### Computed effective electron mass, mean nearest-neighbour distance and band gap for crystals that contain magnesium

We calculated the effective electron mass, mean nearest-neighbour distance and band gap of 9 crystals that contain magnesium. The method was LDA. The calculations ran in VASP 6.6.1. The mean atomic mass was not calculated. It is taken from the formula.

| crystal | structure | electron mass (mₑ) | mean atomic mass (u) | mean nearest-neighbour distance (Å) | band gap (eV) |
|---|---|---|---|---|---|
| MgP2O6 | C2/m | 0.479 | 20 | 1.5808 | 5.1 |
| MgGeO3 | P4mm | 0.255 | 29 | 1.8461 | 1.5 |
| Mg2TiO4 | P4_122 | 3.760 | 23 | 1.9351 | 3.5 |
| LaMgScO4 | I4mm | 0.608 | 39 | 1.9629 | 2.7 |
| MgHfBi2O6 | R3 | 0.707 | 72 | 2.0852 | 3.0 |
| SrMg2N2 | P-3m1 | 0.508 | 33 | 2.2486 | 1.9 |
| Mg4TeSe2S | Amm2 | 0.203 | 52 | 2.5157 | 1.6 |
| Mg5Te4S | R3m | 0.226 | 66 | 2.6546 | 1.8 |
| Mg2ZnHg3Te6 | Cm | 0.040 | 123 | 2.7001 | 0.4 |

No crystal in the table has a mean nearest-neighbour distance above that of Mg2ZnHg3Te6, which is 2.7001 Å. No crystal has one below that of MgP2O6, which is 1.5808 Å. The mean atomic mass and the mean nearest-neighbour distance tend to rise together. There may be exceptions. An exception is MgHfBi2O6. Its mean atomic mass of 72 u is higher than the 52 u of Mg4TeSe2S. Its mean nearest-neighbour distance of 2.0852 Å is smaller than the 2.5157 Å of Mg4TeSe2S.

Measured band gaps are usually larger than those calculated with LDA.